Entries: 14 crystals that contain carbon. For each, elastic constant C13 and formation energy as calculated with PET-MAD-S 1.6+D3(BJ) (UPET).

| crystal | C13 (GPa) | formation energy (eV/atom) |
|---|---|---|
| SiPbCS (R3m) | 4.78 | 0.378 |
| Si4PbC5 (I-4m2) | 121.24 | 0.127 |
| Si4SnC5 (R3m) | 62.37 | -0.024 |
| TiSiC2 (R3m) | 92.63 | -0.225 |
| Al2CS (R3m) | 33.73 | -0.633 |
| TiSiC2 (P6_3mc) | 123.97 | -0.260 |
| Si4GeC5 (I-4m2) | 128.35 | -0.221 |
| Ca4CBr4 (I4/mmm) | 36.36 | -1.642 |
| SiSnC2 (P3m1) | 63.55 | 0.355 |
| ZrSiC2 (P6_3mc) | 115.81 | -0.113 |
| HfSiC2 (P6_3mc) | 108.31 | -0.207 |
| Al2CS (P3m1) | 31.83 | -0.627 |
| SiSnC2 (R3m) | 66.63 | 0.342 |
| Ru4Ge3C (R3) | 95.56 | 0.018 |

SiPbCS has the highest formation energy in the table, 0.378 eV/atom. Ca4CBr4 has the lowest, -1.642 eV/atom. The table gives no clear link between formation energy and elastic constant C13.